## Minimum direct gap and volume per atom of crystals that contain titanium

For 10 crystals that contain titanium the table gives minimum direct gap and volume per atom. The numbers were calculated with LAK, run in VASP. The mean atomic mass is not a calculated result. It follows directly from the formula.

| crystal | structure | minimum direct gap (eV) | volume per atom (Å³) | mean atomic mass (u) |
|---|---|---|---|---|
| TiPbSe3 | P4mm | 0.56 | 30.31 | 98.4 |
| HfTi2SiC4 | P3m1 | 1.36 | 13.35 | 43.8 |
| Mg2TiGeO6 | R3 | 3.82 | 10.13 | 26.5 |
| TiPbS3 | P4mm | 1.00 | 25.72 | 70.2 |
| TiO2 | rutile | 2.26 | 10.69 | 26.6 |
| Ti2SnPb3O9 | Cmmm | 2.91 | 12.97 | 65.3 |
| Ba2HfTiO6 | Fm-3m | 2.93 | 13.93 | 59.7 |
| Ba2HfTiO6 | P4/mmm | 2.46 | 13.98 | 59.7 |
| ZrTiO4 | Cmmm | 2.71 | 11.89 | 33.8 |
| TiO2 | Pbcn | 3.10 | 10.49 | 26.6 |

On the whole, the crystals with a larger minimum direct gap are the ones with a smaller volume per atom. The trend fails for Ba2HfTiO6 (Fm-3m) and TiO2 (rutile). Ba2HfTiO6 (Fm-3m) leads in minimum direct gap, 2.93 eV to 2.26 eV, and yet its volume per atom of 13.93 Å³ is larger than the 10.69 Å³ of TiO2 (rutile). The same thing happens with Ba2HfTiO6 (P4/mmm) and HfTi2SiC4. Ba2HfTiO6 (P4/mmm) has the larger minimum direct gap of the two, 2.46 eV compared with 1.36 eV, and still its volume per atom of 13.98 Å³ is larger than that of HfTi2SiC4, which is 13.35 Å³.